# Results for crystals of three elements: density and volume per atom

Using MACE 0.3.16 with MACE-MPA-0, I obtained the density and volume per atom of 17 crystals of three elements, listed in the table below.

| crystal | structure | density (g/cm³) | volume per atom (Å³) |
|---|---|---|---|
| Mg14CdSb | P-6m2 | 2.625 | 22.7 |
| Al3AsN2 | P3m1 | 3.639 | 14.0 |
| B3AsP2 | I-4m2 | 3.801 | 12.3 |
| MgMnTe2 | P-4m2 | 4.111 | 33.8 |
| Si3Sn3N8 | Cc | 4.791 | 13.7 |
| CrCd2O4 | I4/mmm | 6.604 | 12.2 |
| Cd5Te2Se3 | R-3m | 6.801 | 25.7 |
| CuPbTe2 | P4/nmm | 7.202 | 30.3 |
| CoNiC2 | P4/mmm | 7.573 | 7.8 |
| CdPb5Te6 | C2/m | 7.743 | 34.2 |
| Ni4SiGe | Pmmn | 8.131 | 11.4 |
| Hf3Ti3C4 | P3m1 | 8.653 | 14.0 |
| AlNiAu | I-4m2 | 9.188 | 17.0 |
| Ni5CuBi2 | Amm2 | 10.996 | 14.6 |
| Co2NiIr | Pmmm | 12.731 | 12.0 |
| NiPd2Pt | R3m | 13.382 | 14.5 |
| Ta6AlPt | Pm-3 | 15.842 | 17.1 |

The densities show no clear dependence on the volumes per atom in this table. To convert, I divide the mean atomic mass, in u, by the volume per atom, in Å³, and multiply by 1.6605. The result is the density in g/cm³.